Collected here are 12 crystals of space group R3 together with their density and volume per atom, as calculated in the chgnet package with CHGNet 0.3.0. The mean atomic mass needs no calculation of the crystal, since it follows from the formula alone.

<table>
<tr><th>crystal</th><th>density (g/cm³)</th><th>volume per atom (Å³)</th><th>mean atomic mass (u)</th></tr>
<tr><td>FeRuBi2O6</td><td>8.520</td><td>13.075</td><td>67.09</td></tr>
<tr><td>GaCo4Ge3</td><td>8.720</td><td>12.457</td><td>65.42</td></tr>
<tr><td>AgSn2SbO6</td><td>6.192</td><td>15.100</td><td>56.30</td></tr>
<tr><td>TiAg2WO6</td><td>7.460</td><td>12.097</td><td>54.34</td></tr>
<tr><td>KLiTa2O6</td><td>6.494</td><td>12.885</td><td>50.39</td></tr>
<tr><td>ScFe2BiO6</td><td>6.313</td><td>12.143</td><td>46.16</td></tr>
<tr><td>V2AgSbO6</td><td>5.285</td><td>13.433</td><td>42.75</td></tr>
<tr><td>Na2TiWO6</td><td>5.292</td><td>11.725</td><td>37.37</td></tr>
<tr><td>Ti2ZnNiO6</td><td>4.982</td><td>10.527</td><td>31.58</td></tr>
<tr><td>Ti2CoNiO6</td><td>4.912</td><td>10.459</td><td>30.94</td></tr>
<tr><td>Ti2FeNiO6</td><td>4.794</td><td>10.608</td><td>30.63</td></tr>
<tr><td>Ti3NiO6</td><td>4.726</td><td>10.480</td><td>29.83</td></tr>
</table>

At 15.100 Å³, the volume per atom of AgSn2SbO6 is the largest in the table. At the other end stands Ti2CoNiO6, whose volume per atom of 10.459 Å³ is the smallest. On the whole, the mean atomic mass is higher where the volume per atom is larger, although the rule is not strict. V2AgSbO6 and GaCo4Ge3 provide a counterexample. The volume per atom of V2AgSbO6 is larger (13.433 Å³ against 12.457 Å³), but the mean atomic mass of V2AgSbO6 is lower (42.75 u against 65.42 u). Another counterexample follows from comparing AgSn2SbO6 with FeRuBi2O6. Although the volume per atom of AgSn2SbO6 is larger (15.100 Å³ against 13.075 Å³), the mean atomic mass of AgSn2SbO6 is lower, with 56.30 u compared with 67.09 u for FeRuBi2O6. Averaged over the 4 crystals that contain nickel, the volume per atom comes to 10.518 Å³. For the remaining crystals the mean is 12.864 Å³.